## Table of volume per atom and density for crystals of space group Cm

This table gives calculated values of the volume per atom and density for 8 crystals of space group Cm. All values come from rVV10 calculations run in the unnamed plane-wave code.

| crystal | volume per atom (Å³) | density (g/cm³) |
|---|---|---|
| AlB2PN2 | 13.7 | 2.17 |
| Si5Ge2C5 | 16.0 | 2.98 |
| GaB2PN2 | 13.8 | 3.01 |
| InB2PN2 | 14.8 | 3.64 |
| AlInSe2 | 27.0 | 4.60 |
| AsP3Te6 | 28.5 | 5.44 |
| Bi4Te5Se | 34.7 | 7.44 |
| Hf2Te3Se | 30.2 | 7.51 |

The largest volume per atom in the table belongs to Bi4Te5Se and the smallest volume per atom to AlB2PN2. If you compare the volume per atom and the density column, you will see that a larger volume per atom mostly goes with a higher density. Si5Ge2C5 and GaB2PN2 go against this tendency. The volume per atom is 16.0 Å³ for Si5Ge2C5 and 13.8 Å³ for GaB2PN2, so it is larger for Si5Ge2C5, but the density of Si5Ge2C5 is lower: 2.98 g/cm³ compared with 3.01 g/cm³. Recall that density is mean atomic mass over volume per atom. If the mass is given in u and the volume in Å³, a factor of 1.6605 converts the result to g/cm³.